The table below lists the distance to the site's neighbours and change in volume per atom of 9 point defects in crystals that contain oxygen, which I calculated with PBE in Quantum ESPRESSO.

| crystal | crystal structure | defect | mean distance to neighbours (Å) | change in volume (%) |
|---|---|---|---|---|
| KNbO3 | R3m | 25% W | 1.957 | −3.65 |
| SnO2 | P4_2/mnm | Fe-doped, cell of 24 atoms | 1.949 | −2.92 |
| ZrO2 | Ccce | Nb-doped, +1.5% biaxial strain in the (110) plane, cell of 24 atoms | 2.020 | −0.37 |
| CdO | P4_2/mnm | N-doped, cell of 32 atoms | 2.210 | −0.22 |
| W3MoO12 | Pmm2 | Nb-doped, cell of 32 atoms | 1.940 | 1.20 |
| YAlO3 | P3m1 | 8.33% N | 1.837 | 1.40 |
| SiGe3O8 | P2/m | 12.5% N | 1.897 | 1.83 |
| Ag2O | Pn-3m | F-doped, cell of 24 atoms | 2.260 | 3.18 |
| NaCoO2 | P6_3/mmc | 25% Pb | 2.798 | 9.63 |

I could not see any clear link between the change in volume per atom and the distance to the site's neighbours in these results. Of all the crystals in the table, NaCoO2 with 25% Pb came out with the largest change in volume per atom, 9.63 %, while KNbO3 with 25% W came out with the smallest change in volume per atom, −3.65 %.